### Worked example: elastic constant C44 and Young's modulus of crystals that contain selenium

For this exercise we take 9 crystals that contain selenium and tabulate their elastic constant C44 and Young's modulus, values that were calculated with revPBE+D3(BJ) using SIESTA 5.4.2.

\begin{tabular}{lrr}
\hline
crystal & C44 (GPa) & Young's modulus (GPa) \\
\hline
ZnCd2Te2Se (P3m1) & 9 & 33 \\
CdSe (wurtzite) & 9 & 28 \\
Ga2SeS (P-3m1) & 13 & 56 \\
In2SeS (P-3m1) & 14 & 46 \\
Cd3Se2S (I-4m2) & 17 & 33 \\
Mg3Se2S (I-4m2) & 20 & 38 \\
SrMgTeSe (R3m) & 35 & 72 \\
Zn3Se2S (I-4m2) & 35 & 69 \\
CaMgTeSe (R3m) & 42 & 84 \\
\hline
\end{tabular}

Taking the 3 crystals that contain magnesium as one group, we find a mean elastic constant C44 of 32 GPa, and for all other crystals 16 GPa. As a rule, though not without exceptions, a higher elastic constant C44 goes together with a higher Young's modulus in this table. Cd3Se2S and Ga2SeS go against this tendency. Cd3Se2S has the higher elastic constant C44 (17 GPa against 13 GPa), yet its Young's modulus is lower: 33 GPa against 56 GPa.